Crystals of space group R3c that contain sulfur, calculated elastic constant C33, bulk modulus and Poisson's ratio

For 7 crystals of space group R3c that contain sulfur, elastic constant C33, bulk modulus and Poisson's ratio were calculated with PET-OMAD-S using UPET 0.3.1. The results are tabulated below.

```
crystal,C33 (GPa),bulk modulus (GPa),Poisson's ratio
K3SbS3,15.0,16,0.2387
Na3SbS3,32.8,26,0.2461
In3SbS3,64.2,45,0.3049
LiSbS3,92.4,49,0.2821
InBiS3,74.3,60,0.3709
GaInS3,120.7,79,0.3530
AlGaS3,160.2,96,0.3109
```

The Poisson's ratio is highest for InBiS3, at 0.3709, and lowest for K3SbS3, at 0.2387. The bulk modulus and the Poisson's ratio largely follow each other: a higher bulk modulus usually comes with a higher Poisson's ratio. The trend does not hold for AlGaS3 and InBiS3. With 96 GPa against 60 GPa, the bulk modulus of AlGaS3 is higher, while its Poisson's ratio, 0.3109 against 0.3709, is lower. The 4 crystals that contain antimony have a mean Poisson's ratio of 0.2680, the others one of 0.3449.